Crystals of space group I4/m, calculated longitudinal speed of sound and elastic constant C44

The longitudinal speed of sound and elastic constant C44 below were calculated for 11 crystals of space group I4/m with PET-OMat-S, using UPET.

| crystal | longitudinal speed of sound (km/s) | C44 (GPa) |
|---|---|---|
| YSc4N5 | 8.976 | 148.8 |
| Ti4NbN5 | 8.976 | 126.9 |
| Sc5As4Se | 5.616 | 39.1 |
| Co4W | 5.460 | 162.0 |
| Pt4Mo | 4.560 | 136.6 |
| Cu4W | 4.328 | 52.6 |
| Hf5S4 | 4.254 | 66.0 |
| AlPt4 | 3.949 | 56.4 |
| Al2TeSe4 | 3.270 | 20.1 |
| In2Te5 | 2.475 | 16.2 |
| Tl2Te5 | 2.181 | 9.2 |

Elastic constant C44 ranges from 9.2 GPa for Tl2Te5 to 162.0 GPa for Co4W. The longitudinal speed of sound is mostly higher where the elastic constant C44 is higher. Compare Hf5S4 with Sc5As4Se. With 66.0 GPa, Hf5S4 has the higher elastic constant C44 (against 39.1 GPa), yet its longitudinal speed of sound of 4.254 km/s is lower than the 5.616 km/s of Sc5As4Se. A further exception is Co4W against Ti4NbN5: its elastic constant C44 is higher (162.0 GPa against 126.9 GPa), but its longitudinal speed of sound is lower (5.460 km/s against 8.976 km/s). The 3 entries that contain tellurium average 15.2 GPa in elastic constant C44, against 98.5 GPa for all other entries.